### Maximum zone-centre phonon frequency without LO shift, density, minimum optical phonon frequency and bulk modulus across a set of crystals that contain tellurium

We calculated the maximum zone-centre phonon frequency without LO shift, density, minimum optical phonon frequency and bulk modulus of 8 crystals that contain tellurium with PBE, running the calculations in VASP 6.6.1. The table gathers the results.

| crystal | structure | max. phonon at Γ, no LO shift (cm⁻¹) | density (g/cm³) | min. optical phonon at Γ (cm⁻¹) | bulk modulus (GPa) |
|---|---|---|---|---|---|
| InTe | I4/mcm | 175.8 | 6.0 | −50.86 | 19.60 |
| Mg3Te2Se | P3m1 | 293.3 | 3.5 | 35.44 | 36.89 |
| HgZnTe2 | P6_3mc | 177.2 | 6.5 | 19.61 | 37.53 |
| CaPbTe2 | P4/mmm | 141.4 | 6.1 | 30.99 | 38.27 |
| CdHgTeSe | Pmm2 | 157.2 | 6.5 | 23.18 | 38.64 |
| MgCd2Te2S | Imm2 | 289.9 | 4.7 | 32.53 | 39.98 |
| Be2HgTe2S | P3m1 | 570.9 | 5.8 | 25.83 | 49.85 |
| Y4PTe3 | Pm-3m | 195.2 | 5.8 | 12.86 | 67.92 |

A crystal with a higher density will, more often than not, have a lower maximum zone-centre phonon frequency without LO shift. HgZnTe2 and CaPbTe2 run against this tendency. HgZnTe2 has the higher density of the two (6.5 g/cm³ and 6.1 g/cm³), while its maximum zone-centre phonon frequency without LO shift is higher (177.2 cm⁻¹ and 141.4 cm⁻¹). The 3 crystals that contain mercury have a mean density of 6.3 g/cm³. For the others the mean is 5.2 g/cm³. In the table of phonon frequencies, a negative value stands for an imaginary frequency. An imaginary frequency means that the structure is not stable in this form.